# Crystals of space group P-6m2: Drude plasma energy and c-axis product of resistivity and mean free path

We calculated the Drude plasma energy and c-axis product of resistivity and mean free path of 9 crystals of space group P-6m2 with PBE, using GPAW 26.7.0, and the results are listed below. The mean atomic mass in the table is not a calculated result. It follows directly from the formula.

\begin{tabular}{lrrr}
\hline
crystal & Drude plasma energy (eV) & mean atomic mass (u) & c-axis product of resistivity and mean free path (×10⁻¹⁶ Ω m²) \\
\hline
ZrWGe2 & 4.416 & 105.08 & 11.69 \\
TaNbP2 & 2.076 & 83.95 & 35.92 \\
ZrWSi2 & 4.594 & 82.81 & 12.35 \\
ZrWC2 & 3.376 & 74.77 & 15.71 \\
VWC2 & 5.480 & 64.70 & 4.59 \\
TaVC2 & 5.280 & 63.98 & 5.90 \\
Al2NiAg & 6.247 & 55.13 & 9.84 \\
TiAl2Ag & 3.713 & 52.43 & 39.63 \\
Al2NiCu & 6.025 & 44.05 & 9.98 \\
\hline
\end{tabular}

- Al2NiAg comes out on top in Drude plasma energy, at 6.247 eV, while TaNbP2 sits at the bottom with 2.076 eV.
- On the whole, a larger c-axis product of resistivity and mean free path goes with a lower Drude plasma energy in this table. Expect some exceptions.
- An example that breaks the pattern: Al2NiAg (c-axis product of resistivity and mean free path 9.84 ×10⁻¹⁶ Ω m², Drude plasma energy 6.247 eV) and VWC2 (c-axis product of resistivity and mean free path 4.59 ×10⁻¹⁶ Ω m², Drude plasma energy 5.480 eV). Although the c-axis product of resistivity and mean free path of Al2NiAg is larger, its Drude plasma energy is higher.
- Do not expect a monotonic group trend in Drude plasma energy here. The series is ZrWC2 3.376 eV, ZrWSi2 4.594 eV, ZrWGe2 4.416 eV.